## Table of Fermi velocity, density of states near the Fermi level, volume per atom and formation energy for crystals that contain molybdenum

Below are Fermi velocity, density of states near the Fermi level, volume per atom and formation energy of 8 crystals that contain molybdenum. All values were calculated with PBEsol using GPAW.

```
crystal  structure  mean Fermi velocity (×10⁵ m/s)  DOS within 0.2 eV of the Fermi level (states/eV per atom)  volume per atom (Å³)  formation energy (eV/atom)
MoN      rock salt                            6.23                                                       0.81                   9.9                     −0.2243
TiMoC2        R-3m                            5.35                                                       0.33                  10.0                     −0.5217
CoNi2Mo      F-43m                            1.88                                                       1.14                  11.5                      0.0735
MoSiC2       P-4m2                            4.01                                                       0.66                  11.6                      0.4275
NiMo        P4/mmm                            3.90                                                       1.06                  12.7                     −0.0149
TaRuWMo      F-43m                            3.96                                                       0.77                  15.4                     −0.0850
TiTaMo2     P4/mmm                            4.57                                                       1.22                  15.9                     −0.1087
HfMoSi        P3m1                            4.11                                                       0.53                  17.4                     −0.1139
```

Crystals with a higher formation energy mostly have a lower Fermi velocity. Counterexample: MoSiC2, formation energy 0.4275 eV/atom, Fermi velocity 4.01 ×10⁵ m/s, against NiMo, formation energy −0.0149 eV/atom, Fermi velocity 3.90 ×10⁵ m/s. The formation energy is higher for MoSiC2, the Fermi velocity higher.